### Crystals that contain cobalt: magnetocrystalline anisotropy energies

The following data cover 8 crystals that contain cobalt. Their magnetocrystalline anisotropy energies were calculated with LDA, using GPAW. The structures used had previously been relaxed with PBEsol. The column of mean atomic mass follows directly from each formula rather than from the calculations.

| crystal | magnetic anisotropy, positive for an easy axis (meV/atom) | mean atomic mass (u) |
|---|---|---|
| Co2PdPt (Pmmm) | 0.41 | 104.84 |
| FeCoPdPt (Pmmm) | 0.40 | 104.07 |
| FeCoNiPt (Pmmm) | 0.55 | 92.14 |
| CoPd (R-3m) | 0.14 | 82.68 |
| CrCoGe (P6_3/mmc) | 0.02 | 61.19 |
| CoNi (WC type) | 0.07 | 58.81 |
| AlCo3 (Cu3Au type) | 0.00 | 50.95 |
| MnAlCo2 (Heusler) | 0.00 | 49.95 |

Taking the 3 crystals that contain platinum separately gives a mean magnetocrystalline anisotropy energy of 0.45 meV/atom, while the remaining crystals average 0.05 meV/atom. There is a general tendency for a higher magnetocrystalline anisotropy energy to be accompanied by a higher mean atomic mass. The tendency does not hold for FeCoNiPt and Co2PdPt. Here the crystal with the higher magnetocrystalline anisotropy energy, FeCoNiPt (0.55 meV/atom against 0.41 meV/atom), has the lower mean atomic mass (92.14 u against 104.84 u).